### Calculated minimum direct gaps of crystals that contain lead

This table covers 17 crystals that contain lead. Their minimum direct gaps were obtained from calculations with r2SCAN+rVV10 in VASP. All structures had been relaxed with rev-vdW-DF2 prior to the calculations reported here. The mean atomic mass is given by the composition alone and requires no calculation of the crystal.

| crystal | structure | mean atomic mass (u) | minimum direct gap (eV) |
|---|---|---|---|
| SnPbO2 | P2_1/m | 89.5 | 2.3 |
| SnPbTeS | Pmn2_1 | 121.4 | 0.9 |
| NbPb2SbO6 | Pmm2 | 72.5 | 1.3 |
| Pb2TeSe | C2/m | 155.2 | 1.2 |
| Pb2SeS | P4/nmm | 131.4 | 0.6 |
| PbSnS2 | Pmn2_1 | 97.5 | 1.3 |
| PbS | Cmcm | 119.6 | 1.4 |
| PbSb2Te4 | R-3m | 137.3 | 0.3 |
| PbBrF | P4/nmm | 102.0 | 3.0 |
| SnPbSeC | R3m | 104.2 | 0.7 |
| SnPb3O4 | Pm | 100.5 | 1.9 |
| SnPbTe2 | Pmn2_1 | 145.3 | 0.6 |
| PbSe | Cmcm | 143.1 | 1.1 |
| ScNbPb2O6 | Pmm2 | 64.8 | 2.8 |
| SnPb4Se4S | I4mm | 129.5 | 0.2 |
| PbSeO3 | P2_1/m | 66.8 | 3.3 |
| TiPbSO2 | Pmm2 | 63.8 | 1.4 |

The minimum direct gap ranges from 0.2 eV for SnPb4Se4S to 3.3 eV for PbSeO3. A larger minimum direct gap tends to go with a lower mean atomic mass, although not in every case. One departure from the trend concerns Pb2TeSe and SnPb4Se4S. The minimum direct gap is 1.2 eV for Pb2TeSe and 0.2 eV for SnPb4Se4S, while the mean atomic mass is 155.2 u and 129.5 u respectively, so the mean atomic mass of Pb2TeSe is higher. The 6 crystals that contain oxygen have a mean minimum direct gap of 2.2 eV. For the others, the mean is 1.0 eV.